We calculated maximum atomic spin moment and maximum gap near the Fermi level for 9 point defects in crystals that contain tantalum with r2SCAN+rVV10, using the unnamed code, and put the results in the table below. Before any of this, the crystal structures were relaxed using r2SCAN.

| crystal | crystal structure | defect | max. spin moment of an atom (μB) | max. gap near the Fermi level (eV) |
|---|---|---|---|---|
| YScTa2O8 | P2 | Hf-doped, cell of 48 atoms | 0.08 | 4.6 |
| Ta3NbN4O4 | Cm | Ti-doped, cell of 48 atoms | 0.21 | 2.1 |
| Lu2TaNbO8 | P2 | Br-doped, cell of 24 atoms | 0.38 | 3.2 |
| Y2TaNbO8 | C2 | N-doped, cell of 24 atoms | 0.58 | 2.4 |
| TaInO4 | P2/c | In vacancy, cell of 23 atoms | 0.64 | 3.0 |
| Ta3VO10 | Amm2 | Mo-doped, cell of 42 atoms | 0.66 | 1.9 |
| ScZrTaO6 | P4_2nm | Ta vacancy, cell of 35 atoms | 1.11 | 2.4 |
| Ta2NiO6 | P4_2/mnm | 12.5% Cr | 2.56 | 2.1 |
| TaCr3Ag2S8 | R-3m | S vacancy (next to 1 Ag and 3 Cr), cell of 27 atoms | 2.93 | 0.6 |

Maximum atomic spin moment and maximum gap near the Fermi level mostly pull in opposite directions in this table. The In vacancy in TaInO4 and Ti-doped Ta3NbN4O4 don't follow the trend. The maximum atomic spin moment of the In vacancy in TaInO4 is 0.64 μB, that of Ti-doped Ta3NbN4O4 0.21 μB, yet the In vacancy in TaInO4 has the larger maximum gap near the Fermi level: 3.0 eV against 2.1 eV. Of all the crystals listed, Hf-doped YScTa2O8 comes out with the largest maximum gap near the Fermi level, 4.6 eV, while the S vacancy in TaCr3Ag2S8 has the smallest, 0.6 eV.